### A look at mean nearest-neighbour distance, lattice parameter b, formation energy and band gap in crystals of space group P2_1/c that contain oxygen

Here 14 crystals of space group P2_1/c that contain oxygen are set side by side by their mean nearest-neighbour distance, lattice parameter b, formation energy and band gap. Every value was computed with PBE using GPAW 26.7.0.

| crystal | mean nearest-neighbour distance (Å) | b (Å) | formation energy (eV/atom) | band gap (eV) |
|---|---|---|---|---|
| Sr2ZrHfO6 | 2.191 | 5.8164 | -3.32 | 3.849 |
| Pb2O3 | 2.206 | 5.7407 | -0.96 | 1.074 |
| Sn2O3 | 2.101 | 5.4558 | -1.41 | 1.249 |
| ZrO2 | 2.090 | 5.2298 | -3.46 | 3.666 |
| TaNO | 2.039 | 5.0674 | -1.89 | 1.926 |
| NbInO4 | 2.011 | 5.0645 | -2.10 | 2.365 |
| ScNbO4 | 1.997 | 5.0545 | -2.93 | 2.262 |
| YNbO4 | 2.016 | 4.9909 | -3.11 | 2.165 |
| NbVO4 | 2.018 | 4.9664 | -2.30 | 0.000 |
| Ge2O3 | 1.926 | 4.9617 | -1.33 | 1.804 |
| TiO2 | 1.917 | 4.9104 | -2.96 | 2.333 |
| ZrHfO4 | 2.106 | 4.8869 | -3.43 | 3.693 |
| HfSnO4 | 2.086 | 4.8469 | -2.51 | 2.403 |
| HfSiO4 | 1.847 | 4.6101 | -2.86 | 3.078 |

As a rule, crystals with a higher formation energy here have a smaller band gap, though the pattern is not without exceptions. The comparison between HfSnO4 and YNbO4 breaks the pattern. The formation energy is -2.51 eV/atom for HfSnO4 and -3.11 eV/atom for YNbO4, but the band gap of HfSnO4, 2.403 eV, is larger than the 2.165 eV found for YNbO4. The same kind of departure appears for Ge2O3 and NbVO4. Here Ge2O3 is the crystal with the higher formation energy, at -1.33 eV/atom rather than -2.30 eV/atom, but its band gap, 1.804 eV, is larger than the 0.000 eV of NbVO4. Going down the group for one element while the rest stays fixed pushes the band gap downwards without interruption: Ge2O3 1.804 eV, Sn2O3 1.249 eV, Pb2O3 1.074 eV. Among the 3 entries that contain zirconium, the mean band gap is 3.736 eV, while for the others it is 1.878 eV. At one end of the range stands Sr2ZrHfO6, whose band gap of 3.849 eV is the largest here. At the other end is NbVO4, with 0.000 eV.